Below are 8 crystals that contain tellurium with their formation energies, as calculated using GPAW with r2SCAN. No calculation is behind the mean atomic mass. It is fixed by the formula.

| crystal | structure | mean atomic mass (u) | formation energy (eV/atom) |
|---|---|---|---|
| Cd12TeSe2S9 | P31m | 80 | -0.77 |
| Cd3TeSe2 | P3m1 | 104 | -0.67 |
| LiAl2AgTe4 | I-4 | 85 | -0.65 |
| TiSn3Te4S4 | C2/m | 87 | -0.50 |
| CdPb3Te4 | Imma | 156 | -0.46 |
| SnPb2Te2S | Cm | 137 | -0.44 |
| In3Tl5Te4 | P3m1 | 156 | -0.31 |
| Sn4Te3Se | C2/m | 117 | -0.29 |

Formation energy ranges from -0.77 eV/atom for Cd12TeSe2S9 up to -0.29 eV/atom for Sn4Te3Se. Mean atomic mass and formation energy tend to rise together here, with some exceptions.

One exception: CdPb3Te4 has the higher mean atomic mass (156 u against 117 u for Sn4Te3Se), yet its formation energy (-0.46 eV/atom) is lower than that of Sn4Te3Se (-0.29 eV/atom). The 3 crystals that contain cadmium have a mean formation energy of -0.63 eV/atom. The others average -0.44 eV/atom.

Some of these crystals exist only on paper, and calculations like these do not tell which ones can be made.